**Gap between filled and empty levels, substitution energy and maximum atomic spin moment of point defects in crystals that contain gallium**

Listed here are 6 point defects in crystals that contain gallium together with their gap between filled and empty levels, substitution energy and maximum atomic spin moment. The values were computed with r2SCAN in the unnamed plane-wave code.

```
crystal     crystal structure                      defect  gap between filled and empty levels (eV)  substitution energy (eV)  max. spin moment of an atom (μB)
AlGa3P4                 P-43m  Ni-doped, cell of 32 atoms                                      0.07                     1.877                               1.3
ScGaCu2O4               P-3m1  Hg-doped, cell of 32 atoms                                      0.00                     4.848                               0.1
AlGa2In3N6                 Cm  Hg-doped, cell of 36 atoms                                      0.00                     4.653                               0.2
Ga2HgSe4                  I-4  Sb-doped, cell of 35 atoms                                      0.64                     1.846                               0.2
Ga2Se3                     Cc  Hg-doped, cell of 50 atoms                                      0.04                     1.892                               0.3
GaN               zinc blende  Cu-doped, cell of 32 atoms                                      0.00                     4.293                               0.7
```

The data indicate that a lower substitution energy is usually found alongside a larger gap between filled and empty levels. Energies are stated for neutral defects, where atoms are exchanged with the pure elements.